Distance to the site's neighbours and change in volume per atom of point defects in crystals that contain gallium

12 point defects in crystals that contain gallium, distance to the site's neighbours and change in volume per atom. All values calculated with PET-OMat-S+D3(BJ) in UPET.

```
crystal     crystal structure                                                                defect  mean distance to neighbours (Å)  change in volume (%)
Ga8Te2Se5S               P3m1                                                                25% Br                             2.79                −1.245
Ga2TeSe                 P-6m2                                            Hg-doped, cell of 32 atoms                             2.76                 0.534
Ga4TeSe3                 P3m1                                            Br-doped, cell of 48 atoms                             2.70                 0.768
Ga4SeS3                  P3m1  Br-doped, −2.4% biaxial strain in the (0001) plane, cell of 32 atoms                             2.58                 0.242
Ga4Se3S                    Pm                                            As-doped, cell of 32 atoms                             2.42                −0.278
Al3Ga4As6P                R3m                                                                25% Ge                             2.41                 0.799
GaInP2                  I-42d                                            Al-doped, cell of 32 atoms                             2.36                −0.029
ScAlGa2N4                  Pm                                            Pb-doped, cell of 32 atoms                             2.18                 1.555
GaIn3O6                    R3                                             W-doped, cell of 40 atoms                             2.12                 0.112
GaAl3N4                 P-43m                                             C-doped, cell of 32 atoms                             1.93                 1.251
GaBPN                   P-6m2                                                                 25% O                             1.92                −4.978
AlGa5N6                    Cm                                            Si-doped, cell of 36 atoms                             1.78                −1.382
```

The largest distance to the site's neighbours belongs to Ga8Te2Se5S with 25% Br, at 2.79 Å. The smallest belongs to Si-doped AlGa5N6, at 1.78 Å. The data show no clear dependence of distance to the site's neighbours on change in volume per atom. Crystals that contain nitrogen (4 of them) average 1.95 Å in distance to the site's neighbours. The remaining crystals average 2.52 Å.